The table that follows gathers 12 crystals that contain arsenic together with their formation energy and band gap. The values are not measured but calculated, with r2SCAN as implemented in GPAW 26.7.0. The column of mean atomic masses stands apart from the others: its values follow from the composition alone.

```
crystal              mean atomic mass (u)  formation energy (eV/atom)  band gap (eV)
Al3InBi3As (Cm)                       112                      -0.123          0.000
In2SbAs (Cm)                          107                      -0.292          0.000
AlIn5Sb2As4 (Pmm2)                     95                      -0.358          0.149
Rb2SnAs2 (Ibam)                        88                      -0.555          1.184
ZnSnAs2 (Ama2)                         83                      -0.247          0.000
AlIn2BSb2As2 (Amm2)                    83                      -0.029          0.000
AlSbAs2 (P3m1)                         75                      -0.128          0.000
AlGa2SbAs2 (P3m1)                      73                      -0.367          0.315
Al5GaAs6 (Pmm2)                        55                      -0.604          1.790
Al8Sb3As3P2 (P3m1)                     54                      -0.465          0.588
B3SbAs2 (P3m1)                         51                       0.091          0.863
Al5AsP4 (Imm2)                         33                      -0.728          1.770
```

Among the crystals that contain indium, of which there are 4, the band gap averages 0.037 eV, while among the rest it averages 0.814 eV. Looking down the table, I see that the crystals with a higher formation energy mostly show a smaller band gap. Consider B3SbAs2 and In2SbAs. The formation energy is 0.091 eV/atom for B3SbAs2 and -0.292 eV/atom for In2SbAs, so B3SbAs2 has the higher formation energy. Its band gap, however, is larger: 0.863 eV, as against 0.000 eV.